## Films that contain indium: surface energy, density of states near the Fermi level and work function

The table lists the surface energy, density of states near the Fermi level and work function of 13 films that contain indium, calculated with PBE in Quantum ESPRESSO.

\begin{tabular}{lrrrrr}
\hline
crystal & crystal structure & film & surface energy (J/m²) & DOS within 0.2 eV of the Fermi level (states/eV per atom) & work function (eV) \\
\hline
InCd3(10-10) & R-3m & 5.8 Å & 0.4 & 0.384 & 3.94 \\
In2Au(100) & P4/nmm & 8.9 Å & 0.5 & 0.438 & 4.15 \\
MgIn(110) & P4/mmm & 11.6 Å & 0.5 & 0.491 & 3.92 \\
LaZn2InAs(100) & P4/nmm & 7.1 Å & 0.6 & 0.518 & 3.92 \\
In2Ag(10-11) & P-3m1 & 5.4 Å & 0.5 & 0.521 & 4.03 \\
ZnIn2(101) & I4/mcm & 6.6 Å & 0.4 & 0.536 & 4.05 \\
TiNbInC(11-20) & P-6m2 & 7.9 Å & 2.2 & 0.561 & 3.60 \\
In4AuIr(11-20) & R-3m & 6.9 Å & 0.7 & 0.564 & 4.27 \\
InSn(110) & P4/mmm & 9.4 Å & 0.4 & 0.596 & 4.06 \\
In2Ir(010) & Fddd & 7.5 Å & 0.9 & 0.649 & 4.29 \\
In4CoAu(11-20) & R-3m & 6.8 Å & 0.7 & 0.713 & 4.25 \\
La2InNi2(101) & P4/mbm & 5.2 Å & 0.9 & 0.962 & 2.63 \\
La3ScIn2(10-10) & P-3m1 & 9.6 Å & 0.9 & 1.161 & 3.24 \\
\hline
\end{tabular}

The work function ranges from 2.63 eV for La2InNi2(101) to 4.29 eV for In2Ir(010). No clear link between surface energy and work function appears in these values. The 3 crystals that contain lanthanum average 3.26 eV in work function, the others 4.06 eV.